What the table holds is the electron affinity, ionisation energy and band gap of 6 single layers, and every value comes from an RPBE+D3 calculation run in GPAW 26.7.0.

```
crystal    electron affinity (eV)  ionisation energy (eV)  band gap (eV)
SnSe2                         5.1                   5.962          0.853
SbAsTe2Se                     4.1                   4.832          0.734
InTe                          3.9                   5.377          1.516
AlBAs2                        3.8                   5.027          1.266
AlBP2                         3.5                   5.200          1.719
AlBN2                         1.9                   5.188          3.286
```

Of all the crystals here, AlBN2 gives the largest band gap, 3.286 eV, and SbAsTe2Se the smallest band gap, 0.734 eV. As a rough rule in this table, a larger electron affinity goes along with a smaller band gap, with some exceptions. One exception is SnSe2 against SbAsTe2Se: SnSe2 has the larger electron affinity (5.1 eV against 4.1 eV), yet its band gap is larger, 0.853 eV against 0.734 eV. Here's one grouping: 3 crystals that contain boron, with a mean band gap of 2.090 eV, and the others, with a mean of 1.034 eV.